Crystals of space group P2/m compared by effective hole mass and band gap

Calculations with PBE in Quantum ESPRESSO give the effective hole mass and band gap shown here. The set holds 12 crystals of space group P2/m. Unlike the other values, the mean atomic mass is not computed. It is read off the formula. Usually, PBE gives band gaps that are smaller than the measured ones. Keep in mind one limit. These calculations cannot tell whether every crystal here can be made. Some of them exist only on paper.

<table>
<tr><th>crystal</th><th>mean atomic mass (u)</th><th>hole mass (mₑ)</th><th>band gap (eV)</th></tr>
<tr><td>Ba4SnPbO8</td><td>72</td><td>1.841</td><td>1.369</td></tr>
<tr><td>ZrHf3O8</td><td>63</td><td>2.094</td><td>3.744</td></tr>
<tr><td>Y6ScInN8</td><td>50</td><td>0.442</td><td>0.527</td></tr>
<tr><td>ScAlIn2N4</td><td>45</td><td>0.463</td><td>0.735</td></tr>
<tr><td>SrMgZnN2</td><td>41</td><td>0.357</td><td>1.038</td></tr>
<tr><td>LaSc2AlN4</td><td>39</td><td>0.405</td><td>0.365</td></tr>
<tr><td>Y2ScAlN4</td><td>38</td><td>0.352</td><td>0.323</td></tr>
<tr><td>HfTi3O8</td><td>38</td><td>2.368</td><td>1.977</td></tr>
<tr><td>ZrGe3O8</td><td>36</td><td>1.644</td><td>1.205</td></tr>
<tr><td>Sc2InBN4</td><td>34</td><td>0.620</td><td>0.416</td></tr>
<tr><td>ZrSi2GeO8</td><td>29</td><td>1.623</td><td>1.476</td></tr>
<tr><td>Mg7ZnO8</td><td>23</td><td>2.532</td><td>3.658</td></tr>
</table>

In most cases, the band gap is larger when the effective hole mass is larger. This is a tendency, not a law. Not every crystal fits. Sc2InBN4 has a larger effective hole mass than SrMgZnN2 (0.620 mₑ against 0.357 mₑ), but a smaller band gap (0.416 eV against 1.038 eV). Group the crystals by whether they contain nitrogen. There are 6 that do, with a mean effective hole mass of 0.440 mₑ. The others have a mean of 2.017 mₑ.